Volume per atom, formation energy and density of crystals that contain titanium

The volume per atom, formation energy and density below are computed values. We got them with PBEsol in the unnamed code, for 12 crystals that contain titanium. Don't count the mean atomic mass as a result. It comes from the formula alone. Keep this in mind: some of these crystals exist only on paper. Calculations of this kind do not show which ones can be made.

```
crystal      structure  volume per atom (Å³)  formation energy (eV/atom)  density (g/cm³)  mean atomic mass (u)
TiV3O8            Cmmm                  9.80                      -2.589              4.6                 27.39
ZrTi3N4          P-6m2                  9.92                      -1.789              6.1                 36.36
TiV2RuO8            Cm                 11.41                      -2.252              4.6                 31.57
SrSc2TiO6       Pmc2_1                 11.58                      -3.225              4.6                 32.14
La3Ti2FeO9      P4/mmm                 11.59                      -3.042              6.8                 47.49
Ti2TaWN2          P4mm                 12.03                      -0.647             11.2                 81.42
LaTiNO2           Pmma                 12.06                      -2.774              6.4                 46.56
TiCoIrRuSi8       Pmm2                 14.28                      -0.462              6.1                 52.06
TiTaSi2         Pmc2_1                 14.72                      -0.687              8.0                 71.25
Ti4CoIr7          C2/m                 15.07                      -0.385             14.7                133.00
TiZnCu2S4          I-4                 18.35                      -0.775              4.2                 46.07
TiSnTe            P3m1                 22.84                      -0.340              7.1                 98.06
```

Put the mean atomic mass next to the volume per atom. Mostly, when one goes up, so does the other. But look at Ti2TaWN2 and TiZnCu2S4. Ti2TaWN2 has the higher mean atomic mass, 81.42 u against 46.07 u. Yet its volume per atom is smaller: 12.03 Å³ against 18.35 Å³.